Calculated mean nearest-neighbour distance, ionisation energy and electron affinity for sheets that contain nitrogen

Here are 8 sheets that contain nitrogen with their mean nearest-neighbour distance, ionisation energy and electron affinity. Every value comes from an LDA calculation in GPAW 26.7.0.

| crystal | form | mean nearest-neighbour distance (Å) | ionisation energy (eV) | electron affinity (eV) |
|---|---|---|---|---|
| BN | 2 layers | 1.44 | 6.12 | 1.8 |
| AlB3N4 | single layer | 1.49 | 5.87 | 1.7 |
| Al3BN4 | single layer | 1.61 | 5.65 | 2.6 |
| AlN | single layer | 1.79 | 5.63 | 2.6 |
| AlBN2 | single layer | 1.52 | 5.49 | 2.2 |
| ZrHfI2N2 | single layer | 2.42 | 5.13 | 4.4 |
| B2PN | single layer | 1.55 | 4.98 | 3.4 |
| B3P2N | single layer | 1.58 | 4.54 | 3.8 |

The mean nearest-neighbour distance spans from BN, at 1.44 Å, to ZrHfI2N2, at 2.42 Å. On the whole, the crystals with a larger electron affinity are also the ones with a larger mean nearest-neighbour distance. Take B3P2N and AlN: the electron affinity is larger for B3P2N (3.8 eV against 2.6 eV), but the mean nearest-neighbour distance is smaller (1.58 Å against 1.79 Å).